# Crystals of space group P4/mmm that contain antimony: Fermi velocity, density and density of states near the Fermi level

Calculations with PBE in GPAW give the Fermi velocity, density and density of states near the Fermi level of the 6 crystals of space group P4/mmm that contain antimony shown in the table. The mean atomic mass follows directly from the composition and is not a result of the calculations.

| crystal | mean Fermi velocity (×10⁵ m/s) | density (g/cm³) | mean atomic mass (u) | DOS within 0.2 eV of the Fermi level (states/eV per atom) |
|---|---|---|---|---|
| Al2SbP | 5.74 | 4.220 | 51.67 | 0.528 |
| MgCuSbBr | 4.40 | 5.140 | 72.38 | 0.612 |
| AlSb | 12.62 | 5.488 | 74.37 | 0.543 |
| GaSb | 10.29 | 6.577 | 95.74 | 0.472 |
| InSb | 9.44 | 7.042 | 118.29 | 0.518 |
| Pb2SbF | 5.21 | 8.100 | 138.79 | 0.303 |

Sorted by mean atomic mass, the crystals appear in precisely their order by density. The density increases steadily down the group: AlSb 5.488 g/cm³, GaSb 6.577 g/cm³, InSb 7.042 g/cm³.